**Crystals of space group Cm that contain nitrogen and their Debye temperature and mean nearest-neighbour distance**

For 13 crystals of space group Cm that contain nitrogen, we calculated the Debye temperature and mean nearest-neighbour distance with r2SCAN, running the unnamed code. Here is what came out. The mean atomic mass in the table follows from the formula alone, so no calculation was needed for it.

| crystal | elastic Debye temperature (K) | mean nearest-neighbour distance (Å) | mean atomic mass (u) |
|---|---|---|---|
| B6PN5 | 1638 | 1.598 | 13.82 |
| B6AsN5 | 1373 | 1.606 | 17.48 |
| Sc2AlGaN4 | 812 | 2.107 | 30.33 |
| Al4GaInN6 | 719 | 1.907 | 31.38 |
| Sc3AlGaInN6 | 728 | 2.158 | 35.87 |
| YSc4InN6 | 721 | 2.253 | 38.97 |
| Sc3Ga2InN6 | 655 | 2.182 | 39.43 |
| AlGaInN3 | 585 | 1.941 | 42.26 |
| Al5Ga3As4N4 | 423 | 1.972 | 43.74 |
| Sc2AlIn3N6 | 453 | 2.020 | 45.45 |
| ScInN2 | 414 | 2.115 | 46.95 |
| W2PN3 | 580 | 1.731 | 73.45 |
| W2P3N | 450 | 2.037 | 79.10 |

None of the other crystals reaches the Debye temperature of B6PN5, which is 1638 K, and none goes below that of ScInN2, which is 414 K. Where the Debye temperature is higher, the mean atomic mass is usually lower. W2PN3 and Al5Ga3As4N4 go against this. The Debye temperature of W2PN3 is higher (580 K versus 423 K), but its mean atomic mass, 73.45 u, is higher than the 43.74 u of Al5Ga3As4N4. The Debye temperature barely separates AlGaInN3 from W2PN3, at 585 K and 580 K, while the mean atomic mass does, at 42.26 u and 73.45 u.